Results for sheets that contain selenium: ionisation energy, electron affinity and band gap

The table below lists the ionisation energy, electron affinity and band gap of 9 sheets that contain selenium, all calculated with PBEsol+D3 in SIESTA 5.4.2. The structures themselves come from an earlier relaxation with PBE+D3(BJ), not from the method used for the properties.

```
crystal               form  ionisation energy (eV)  electron affinity (eV)  band gap (eV)
Sn3Se2S4      single layer                     6.4                    5.22          1.223
In2SeS            2 layers                     5.8                    4.50          1.247
BiSbTeSe2         3 layers                     5.3                    4.90          0.441
MgIn2Se4      single layer                     5.3                    4.48          0.791
GaSe              4 layers                     5.1                    3.98          1.151
As2Se3            2 layers                     5.1                    4.36          0.737
Bi2Sb2Te3Se3      2 layers                     5.1                    4.68          0.372
BiSb5Te6Se3   single layer                     5.0                    4.28          0.726
BiSb3Te4Se2       2 layers                     4.9                    4.46          0.424
```

- In2SeS stands out with the largest band gap in the table (1.247 eV), while the smallest band gap belongs to Bi2Sb2Te3Se3 (0.372 eV).
- The ionisation energy follows the band gap fairly well here. In most pairs of crystals, the one with the larger band gap also has the higher ionisation energy.
- Look at GaSe and BiSbTeSe2 to see that the rule is not strict: GaSe has a larger band gap (1.151 eV against 0.441 eV), but a lower ionisation energy (5.1 eV against 5.3 eV).
- Averaged over the 4 crystals that contain tellurium, the band gap is 0.491 eV. For the remaining crystals the average is 1.030 eV.